Calculated band gap, surface energy and electron affinity of films that contain tin

r2SCAN calculations in VASP gave the band gap, surface energy and electron affinity listed here for 9 films that contain tin.

```
crystal,crystal structure,film,band gap (eV),surface energy (J/m²),electron affinity (eV)
SnPb4TeS4(11-20),R3m,4.2 Å,1.597,0.181,3.09
GeSnTe2(010),Cm,8.6 Å,0.870,0.230,3.99
SrSnS2(010),P2_1/c,11.7 Å,2.006,0.294,2.05
PbSnS2(010),Amm2,6.2 Å,0.975,0.453,3.93
Ge3Sn2C(11-20),P3m1,3.9 Å,0.522,0.641,4.19
PtSnSe(001),P2_13,9.5 Å,0.603,0.878,4.65
Sn3N4(0001),P6_3/m,3.4 Å,1.535,0.993,4.75
GeSnN2(010),Ima2,3.8 Å,1.200,1.169,3.95
SnO2(110),rutile,6.8 Å,1.674,1.208,6.41
```

The electron affinity ranges from 2.05 eV for SrSnS2(010) to 6.41 eV for SnO2(110). Broadly, electron affinity and surface energy rise together, so a larger electron affinity usually means a higher surface energy. The trend fails for GeSnTe2(010) against PbSnS2(010). With the larger electron affinity (3.99 eV against 3.93 eV), GeSnTe2(010) has the lower surface energy (0.230 J/m² against 0.453 J/m²). The electron affinity hardly separates GeSnTe2(010) (3.99 eV) from GeSnN2(010) (3.95 eV), but the surface energy does: 0.230 J/m² against 1.169 J/m².